## A survey of electron affinity, ionisation energy, band gap and surface energy in films that contain antimony

All entries in the table below, the electron affinity, ionisation energy, band gap and surface energy of 8 films that contain antimony, are results of calculations with r2SCAN performed in VASP 6.6.1.

```
crystal            crystal structure    film  electron affinity (eV)  ionisation energy (eV)  band gap (eV)  surface energy (J/m²)
GaIn2Sb2As(11-20)               P3m1   6.6 Å                     4.4                   4.906            0.5                   0.51
AlIn2Sb2As(010)                 Imm2   6.6 Å                     4.4                   4.963            0.5                   0.54
InSb(110)                zinc blende  11.6 Å                     3.9                   4.741            0.8                   0.45
Ga2In2SbAs3(010)                  Cm   8.4 Å                     3.9                   5.071            1.2                   0.46
GaInSbP(11-20)                  P3m1   4.2 Å                     3.8                   5.442            1.6                   0.27
AlGa2SbAs2(11-20)               P3m1   4.1 Å                     3.6                   5.459            1.8                   0.53
LiSbO3(11-20)                    R-3  10.4 Å                     4.8                   7.614            2.8                   1.50
CaSb2O6(11-20)                 P-31m   5.3 Å                     4.4                   7.204            2.8                   1.32
```

There is a general tendency for the ionisation energy to be higher where the band gap is larger. A counterexample is provided by InSb(110) and AlIn2Sb2As(010). With a band gap of 0.8 eV, InSb(110) lies above AlIn2Sb2As(010) at 0.5 eV, but its ionisation energy, at 4.741 eV, is lower than the 4.963 eV found for AlIn2Sb2As(010). If we separate out the 5 crystals that contain indium, their mean band gap comes to 0.9 eV, while the rest average 2.5 eV.